**Calculated maximum atomic spin moment and formation energy for crystals of two elements**

This entry gives maximum atomic spin moment and formation energy for 8 crystals of two elements. The values come from PBEsol calculations in Quantum ESPRESSO 7.5.

| crystal | structure | max. spin moment of an atom (μB) | formation energy (eV/atom) |
|---|---|---|---|
| VO2 | I4/m | 0.78 | −2.406 |
| VO2 | fluorite | 0.94 | −2.151 |
| VS2 | Pnnm | 0.82 | −0.892 |
| Fe3Ge | Fm-3m | 2.59 | −0.149 |
| Co4Ni3 | I4/mmm | 1.71 | 0.000 |
| FeCo7 | P4/mmm | 2.58 | 0.020 |
| Co3Rh | P-6m2 | 1.83 | 0.064 |
| Co3Pd | Imm2 | 1.84 | 0.081 |

- For formation energy, the top value is 0.081 eV/atom, for Co3Pd. The bottom value is −2.406 eV/atom, for VO2 (I4/m).
- A larger maximum atomic spin moment mostly goes with a higher formation energy in this table.
- Compare Fe3Ge with Co3Rh. Fe3Ge has the larger maximum atomic spin moment (2.59 μB against 1.83 μB), but its formation energy is lower (−0.149 eV/atom against 0.064 eV/atom).
- The mean formation energy is −1.816 eV/atom over the 3 crystals that contain vanadium. Over the others it is 0.003 eV/atom.